# Results for crystals of space group P3m1: maximum zone-centre phonon frequency without LO shift and formation energy

The table lists maximum zone-centre phonon frequency without LO shift and formation energy for 9 crystals of space group P3m1, calculated with PET-OMat-S in UPET. These calculations do not show whether all of these crystals can be made. Some of them exist only on paper.

```
crystal	max. phonon at Γ, no LO shift (cm⁻¹)	formation energy (eV/atom)
GaBBi4Sb2	395.3	0.42
Au7Pd2Sn3	140.7	-0.15
TaWMoP3	429.7	-0.66
Sr3SiSe	254.9	-0.76
Co2Pt2SiGe	376.3	-0.30
Cs3BiSbI9	150.3	-1.07
InAu2As2P	267.3	0.11
Ga3InSb2As2	236.2	-0.19
ZnSiP2	499.1	-0.20
```

Of all entries, ZnSiP2 shows the highest maximum zone-centre phonon frequency without LO shift (499.1 cm⁻¹) and Au7Pd2Sn3 the lowest (140.7 cm⁻¹). Sorting the entries by formation energy does not produce any clear trend in maximum zone-centre phonon frequency without LO shift. Averaged over the 3 entries that contain phosphorus, the maximum zone-centre phonon frequency without LO shift is 398.7 cm⁻¹, compared with 258.9 cm⁻¹ for the rest.